Here are 13 films with (11-20) faces. The columns show minimum direct gap, electron affinity and ionisation energy. These are calculated values. The method is HSE06@PBE, and the program is GPAW 26.7.0. The geometries were not relaxed in this step. They had been relaxed with PBEsol before.

| crystal | crystal structure | film | minimum direct gap (eV) | electron affinity (eV) | ionisation energy (eV) |
|---|---|---|---|---|---|
| Al2AsP(11-20) | P3m1 | 15.7 Å | 2.343 | 3.6 | 5.826 |
| La2O3(11-20) | P-3m1 | 5.9 Å | 3.863 | 1.0 | 4.790 |
| Ga2AsP(11-20) | R3m | 7.8 Å | 2.301 | 3.8 | 5.502 |
| La2SeO2(11-20) | P-3m1 | 8.1 Å | 3.493 | 1.4 | 4.706 |
| YHSe(11-20) | P-6m2 | 9.5 Å | 2.524 | 2.7 | 5.250 |
| AlN(11-20) | wurtzite | 6.2 Å | 4.088 | 2.7 | 6.766 |
| K2BrCl(11-20) | R-3m | 4.5 Å | 5.385 | 1.4 | 6.765 |
| Si(11-20) | P6_3/mmc | 7.7 Å, H-capped | 2.628 | 3.0 | 5.292 |
| Ag2IBr(11-20) | R3m | 8.9 Å | 2.829 | 3.9 | 6.731 |
| Pb3TeSeS(11-20) | P3m1 | 6.5 Å | 1.229 | 3.9 | 4.792 |
| Na3LiS4(11-20) | P-6m2 | 6.5 Å | 2.372 | 2.5 | 4.841 |
| GaAlAs2(11-20) | – | 8 Å, As at the surface | 2.150 | 3.9 | 5.537 |
| ZnS(11-20) | wurtzite | 9.5 Å | 3.852 | 3.1 | 6.968 |

The minimum direct gap tends to go against the electron affinity. Crystals whose electron affinity is larger mostly have a minimum direct gap that is smaller. ZnS(11-20) and Na3LiS4(11-20) break this trend. ZnS(11-20) has the larger electron affinity of the two, 3.1 eV against 2.5 eV. Yet its minimum direct gap is larger: 3.852 eV against 2.372 eV. Averages help here. The 3 crystals that contain arsenic reach a mean minimum direct gap of 2.265 eV. The rest give a mean of 3.226 eV.